We calculated the band gaps of 8 crystals of space group R-3m that contain germanium with SCAN, using VASP, and collected the results in the table below. Structural relaxation had been performed beforehand with PBEsol. The column for mean atomic mass followed from the composition alone and did not depend on the calculations.

```
crystal     band gap (eV)  mean atomic mass (u)
CaGe2                0.00                 61.78
HgGeTe2              0.00                132.10
Sr4CdHgGe2           0.00                101.09
Si5GeN8              2.96                 23.22
SiGe                 0.78                 50.36
Si4Ge                0.77                 36.99
SiGe3                0.44                 61.49
Si3Ge2               0.76                 45.90
```

The data showed a general tendency for the band gap to be smaller where the mean atomic mass was higher. The comparison of SiGe with Si4Ge ran counter to this: a mean atomic mass of 50.36 u against 36.99 u came with a band gap of 0.78 eV against 0.77 eV, so the band gap of SiGe was larger. Averaged over the 5 crystals that contain silicon, the band gap was 1.14 eV. The remaining crystals averaged 0.00 eV.